# Calculated formation energy, mean nearest-neighbour distance and density of crystals of three elements

The table below lists the formation energy, mean nearest-neighbour distance and density of 7 crystals of three elements, which I calculated with PET-OMat-S in UPET. One column differs from the others: the mean atomic mass is given by the formula, not by the calculations.

```
crystal                    mean atomic mass (u)  formation energy (eV/atom)  mean nearest-neighbour distance (Å)  density (g/cm³)
Sr2Cd5Pd5 (P-6m2)                         105.8                      -0.430                                2.888            7.915
AlFe2B2 (Cmmm)                             32.1                      -0.377                                2.005            5.882
YAl3Ni2 (P6/mmm)                           47.9                      -0.663                                2.578            4.998
Ba4TeSe3 (Pm-3m)                          114.2                      -1.959                                3.400            4.824
B3As2N (P3m1)                              32.7                       0.171                                1.839            4.764
Ba4Si5Ge3 (C2)                             75.6                      -0.376                                2.720            4.653
RbGeI3 (cubic perovskite)                 107.8                      -0.893                                3.236            4.191
```

The formation energy ranges from -1.959 eV/atom for Ba4TeSe3 up to 0.171 eV/atom for B3As2N. If I compare two crystals from the table, the one with the higher formation energy more often than not has the smaller mean nearest-neighbour distance. Compare Sr2Cd5Pd5 and YAl3Ni2. The formation energy is -0.430 eV/atom for Sr2Cd5Pd5 and -0.663 eV/atom for YAl3Ni2, the mean nearest-neighbour distance 2.888 Å and 2.578 Å. Here the crystal with the higher formation energy has the larger mean nearest-neighbour distance, contrary to the trend. The formation energy hardly separates AlFe2B2 from Ba4Si5Ge3, at -0.377 eV/atom and -0.376 eV/atom, while the mean nearest-neighbour distance does, at 2.005 Å and 2.720 Å.